Scope: 13 point defects in crystals that contain gallium. Quantities: distance to the site's neighbours and change in volume per atom. Method: PBE, run in VASP.

```
crystal     crystal structure                                                              defect  mean distance to neighbours (Å)  change in volume (%)
Nb3Ga                   Pm-3n                                          Sn-doped, cell of 32 atoms                             2.96                   1.1
GaInTe2                  R-3m                                                            7.14% As                             2.83                  -1.7
GaBi              zinc blende                                          Ti-doped, cell of 32 atoms                             2.79                   0.3
AlGa4Sb5                 Imm2                                                              25% Ge                             2.76                   2.3
Ga3SbS4                I4/mmm                                          As-doped, cell of 32 atoms                             2.68                  -1.0
AlGa2As3                 P3m1                                          Bi-doped, cell of 24 atoms                             2.67                   3.0
AlGa5Sb3P3               P3m1                                                               5% Ge                             2.60                   0.4
GaInP2                    R3m  Sn-doped, −1% biaxial strain in the (0001) plane, cell of 32 atoms                             2.56                   0.5
GaIn5N6                  P3m1                                                             5.56% O                             2.24                   0.6
Ga3InN4                    Pc                                                             6.25% C                             2.04                   0.6
AlGa2P3                  C2/m                                                             16.7% C                             2.04                  -8.7
GaAlN2                     Cm                                          Zn-doped, cell of 32 atoms                             2.02                   0.4
AlGaO3                     Cm                                                              25% Ge                             1.92                   3.5
```

The extremes of change in volume per atom are 3.5 % for AlGaO3 with 25% Ge and -8.7 % for AlGa2P3 with 16.7% C. No clear relation between the distance to the site's neighbours and the change in volume per atom is apparent in these data.

Mean change in volume per atom: -2.6 % for the 3 crystals that contain phosphorus, 0.9 % for the rest. The distance to the site's neighbours of AlGa2P3 with 16.7% C, 2.04 Å, is close to that of Zn-doped GaAlN2, 2.02 Å. Their changes in volume per atom differ clearly: -8.7 % against 0.4 %.